Table of vanadium-doped crystals with their computed substitution energy and maximum atomic spin moment

Let's start with the table. It holds the substitution energy and maximum atomic spin moment of 11 vanadium-doped crystals, all computed with PBEsol in VASP 6.6.1.

```
crystal  crystal structure                                                             defect  substitution energy (eV)  max. spin moment of an atom (μB)
ScTe             NiAs type  V-doped, +1% biaxial strain in the (0001) plane, cell of 36 atoms                      2.30                             2.359
Si2GeN4             P2_1/m                                          V-doped, cell of 28 atoms                      1.90                             0.896
CdGeP2               I-42d                                          V-doped, cell of 32 atoms                      0.41                             0.913
TiMo             CsCl type                                          V-doped, cell of 32 atoms                      0.24                             0.603
FeCo2Si            Heusler                                          V-doped, cell of 32 atoms                     -0.11                             2.708
MnPt                P4/mmm                                          V-doped, cell of 32 atoms                     -0.26                             3.486
MnCrAs              P4/nmm                                          V-doped, cell of 24 atoms                     -0.45                             2.708
CrIr3           Cu3Au type                                          V-doped, cell of 32 atoms                     -0.98                             1.666
CoMoSi        half-Heusler                                          V-doped, cell of 24 atoms                     -1.11                             0.298
HfSn3O8               Pmmm                                          V-doped, cell of 24 atoms                     -1.35                             0.947
MnO2                rutile                                          V-doped, cell of 24 atoms                     -2.38                             2.503
```

Sorting by maximum atomic spin moment tells you little about the substitution energy. The two don't follow each other in any obvious way in this set. A quick split helps here: the 3 crystals that contain manganese come to -1.03 eV in mean substitution energy, the others to 0.16 eV. The substitution energy spans from -2.38 eV for V-doped MnO2 up to 2.30 eV for V-doped ScTe. All defects here are neutral. Their energies assume that atoms are exchanged with the pure elements.